Here are 7 crystals of space group F-43m that contain hydrogen. For each I give the lattice parameter a, maximum zone-centre phonon frequency without LO shift, electronic permittivity and minimum direct gap as I calculated them at the PBEsol level with VASP 6.6.1.

```
crystal   a (Å)  max. phonon at Γ, no LO shift (cm⁻¹)  electronic relative permittivity  minimum direct gap (eV)
BaMgFeH6   7.23                                  1695                              6.02                     1.37
SrMgFeH6   6.90                                  1755                              5.45                     1.43
BaZnFeH6   7.15                                  1721                              8.51                     1.47
BaCdFeH6   7.26                                  1703                              7.49                     1.48
CaMgFeH6   6.64                                  1807                              5.43                     1.51
MgZnFeH6   6.24                                  1962                              6.96                     1.93
NaBH4      6.00                                  2392                              2.68                     6.66
```

There is a loose tendency for crystals with a higher maximum zone-centre phonon frequency without LO shift to have a smaller lattice parameter a. Compare BaCdFeH6 with BaMgFeH6. The maximum zone-centre phonon frequency without LO shift of BaCdFeH6 is 1703 cm⁻¹, that of BaMgFeH6 1695 cm⁻¹, but the lattice parameter a of BaCdFeH6, 7.26 Å, is larger than that of BaMgFeH6, 7.23 Å. The spread in lattice parameter a is set by BaCdFeH6, at 7.26 Å, and NaBH4, at 6.00 Å.